**Results for films that contain tin: band gap, surface energy and work function**

The values of band gap, surface energy and work function shown here for 15 films that contain tin were obtained from calculations with PBE, run in GPAW.

| crystal | crystal structure | film | band gap (eV) | surface energy (J/m²) | work function (eV) |
|---|---|---|---|---|---|
| Ni3Sn(0001) | P6_3/mmc | 10.6 Å | 0.00 | 1.4 | 4.704 |
| Mg2SiSnN4(100) | I-4 | 7.1 Å | 0.00 | 2.8 | 5.395 |
| AuPdSn2(10-10) | P-3m1 | 7.3 Å | 0.00 | 0.7 | 4.120 |
| CuAuSn8(010) | C222 | 5.9 Å | 0.00 | 0.3 | 3.714 |
| Ni3Sn4(001) | C2/m | 15.3 Å | 0.00 | 0.9 | 4.293 |
| TiSnAs2Te2(100) | Imm2 | 7.3 Å | 0.00 | 0.2 | 4.577 |
| Ga2Ni3Sn2(001) | C2/m | 9.8 Å | 0.00 | 0.8 | 4.234 |
| Cu3Sn(100) | Pmmn | 4.3 Å | 0.00 | 0.9 | 4.429 |
| Cu2AgSn(100) | P2_1/m | 10.0 Å | 0.00 | 0.7 | 4.298 |
| SiGe2Sn3C6(010) | Cm | 5.1 Å | 0.00 | 1.6 | 4.812 |
| Li3ZnSn(11-20) | R3m | 4.6 Å | 0.00 | 0.6 | 3.466 |
| NiCuAgSn(110) | F-43m | 6.6 Å | 0.00 | 0.9 | 4.573 |
| CuAg2Sn(100) | Pmmn | 4.7 Å | 0.00 | 0.6 | 4.309 |
| CuSn4(110) | Ccce | 11.3 Å | 0.00 | 0.4 | 4.145 |
| AgSn2(111) | fluorite | 15.7 Å | 0.00 | 0.4 | 4.113 |

Among these crystals, Mg2SiSnN4(100) has the highest surface energy, 2.8 J/m², and TiSnAs2Te2(100) has the lowest, 0.2 J/m². On the whole, surface energy and work function rise together in this table: where the surface energy is higher, the work function is mostly larger too. The comparison of AuPdSn2(10-10) with TiSnAs2Te2(100) runs against the tendency: the surface energy of AuPdSn2(10-10) is higher (0.7 J/m² against 0.2 J/m²), whereas its work function is smaller (4.120 eV against 4.577 eV).